This table contains calculated ionisation energy and minimum direct gap for 8 films that contain aluminium. Method: PBE. Program: VASP. All structures had been relaxed with r2SCAN before these calculations.

```
crystal            crystal structure   film  ionisation energy (eV)  minimum direct gap (eV)
Al2PN(11-20)                    P3m1  6.9 Å                     5.3                     1.55
AlIn2As3(100)                  I-4m2  8.4 Å                     5.0                     1.06
AlCuS2(110)                    I-42d  3.7 Å                     5.9                     2.87
AlGaIn3Sb5(11-20)                R3m  6.8 Å                     4.7                     0.50
ScAlO3(11-20)                    R3c  7.6 Å                     6.5                     3.72
Li3Al2GaO6(010)                 C2/m  8.5 Å                     6.0                     3.46
GaAlN2(100)                    P-4m2  7.9 Å                     5.5                     2.17
Sc4AlGaN6(010)                  C2/m  9.2 Å                     3.5                     1.08
```

Of all entries, ScAlO3(11-20) has the largest minimum direct gap, 3.72 eV, and AlGaIn3Sb5(11-20) the smallest minimum direct gap, 0.50 eV. A higher ionisation energy mostly goes with a larger minimum direct gap in this set. An exception is AlIn2As3(100): its ionisation energy is higher than that of Sc4AlGaN6(010) (5.0 eV against 3.5 eV), but its minimum direct gap is smaller (1.06 eV against 1.08 eV).